Calculated mean nearest-neighbour distance, formation energy and band gap of crystals of space group R-3c

Calculations with WC, carried out in SIESTA 5.4.2, provide the mean nearest-neighbour distance, formation energy and band gap of the 12 crystals of space group R-3c listed in the table below. Measured band gaps are usually larger than those calculated with WC.

```
crystal   mean nearest-neighbour distance (Å)  formation energy (eV/atom)  band gap (eV)
ScGaO3                                  1.879                      -2.717           2.97
ScAlO3                                  1.915                      -3.379           3.98
CuBiO3                                  1.948                      -0.779           0.00
AlBiO3                                  2.012                      -2.210           2.34
Cu2F3                                   2.064                      -1.320           0.00
ScInO3                                  2.071                      -2.573           1.80
In2O3                                   2.148                      -1.610           0.85
Ag2F3                                   2.280                      -1.062           0.00
Li2Cl3                                  2.441                      -1.421           0.00
Ni2CuSn3                                2.527                      -0.110           0.00
CuPd2Sn3                                2.656                      -0.335           0.00
CuAu2Sn3                                2.698                      -0.081           0.00
```

Of the crystals in the table, CuAu2Sn3 has the largest mean nearest-neighbour distance (2.698 Å) and ScGaO3 the smallest (1.879 Å). On the whole, the mean nearest-neighbour distance is larger where the formation energy is higher. CuBiO3 departs from this tendency: its formation energy is higher than that of In2O3 (-0.779 eV/atom against -1.610 eV/atom), yet its mean nearest-neighbour distance is smaller (1.948 Å against 2.148 Å). The mean nearest-neighbour distance does not vary monotonically along ScAlO3 1.915 Å, ScGaO3 1.879 Å, ScInO3 2.071 Å, although only one element descends a group in this series.